Volume per atom, bulk modulus and shear modulus for a set of crystals of space group Cm that contain carbon

The table lists the volume per atom, bulk modulus and shear modulus of 10 crystals of space group Cm that contain carbon, calculated with MACE-MPA-0 in MACE.

```
crystal   volume per atom (Å³)  bulk modulus (GPa)  shear modulus (GPa)
TaNb2C3                 11.752                 320                84.05
ZrTa3WC5                11.351                 367               202.90
TiCrCN                   8.751                 229               130.65
Hf7TaC5                 14.887                 191                98.98
Ta3Al3C5                11.473                 199               105.47
Si3Sn2C5                12.609                 178               106.90
Hf3Ta5C5                13.751                 226                99.39
ZrCrCN                  10.314                 206               104.53
GePb3C2                 22.673                  56                16.14
HfCrCN                   9.998                 235               121.37
```

On the whole, the volume per atom and the shear modulus move in opposite directions, with a larger volume per atom mostly matching a lower shear modulus. ZrTa3WC5 and HfCrCN run against this tendency. ZrTa3WC5 has the larger volume per atom of the two (11.351 Å³ against 9.998 Å³), yet its shear modulus is higher (202.90 GPa against 121.37 GPa). Of all crystals listed, ZrTa3WC5 has the highest shear modulus (202.90 GPa), while GePb3C2 has the lowest shear modulus (16.14 GPa). The series TiCrCN 130.65 GPa, ZrCrCN 104.53 GPa, HfCrCN 121.37 GPa replaces one element by the next one down its group. The shear modulus does not follow this order in a single direction.